**Band gaps of crystals of four elements**

Using GPAW 26.7.0 at the PBE level, we obtain the band gaps for 8 crystals of four elements. The table below summarizes them. All structures enter these calculations after a prior relaxation with PBEsol. The mean atomic mass does not come from the calculations. It follows directly from the formula.

| crystal | structure | band gap (eV) | mean atomic mass (u) |
|---|---|---|---|
| HgPb3Te3S | Pmm2 | 0.34 | 155 |
| CoNi3SiPb3 | Pm | 0.00 | 111 |
| FeCoNiPt | Pmmm | 0.00 | 92 |
| AlGaSbP | Pmm2 | 0.34 | 62 |
| HfTiBC | Pmc2_1 | 0.00 | 62 |
| Al2GaIn3P6 | P3m1 | 0.90 | 54 |
| Ta2NbVO10 | Pm | 1.53 | 48 |
| ScAl2InN4 | P2/m | 1.88 | 34 |

If we separate the 3 crystals that contain aluminium from the rest, their mean band gap is 1.04 eV, against 0.37 eV for the remainder. The table shows a general tendency for the band gap to drop as the mean atomic mass grows. One exception concerns HgPb3Te3S and HfTiBC: HgPb3Te3S has the higher mean atomic mass, 155 u compared with 62 u, but its band gap, 0.34 eV, is larger than the 0.00 eV of HfTiBC.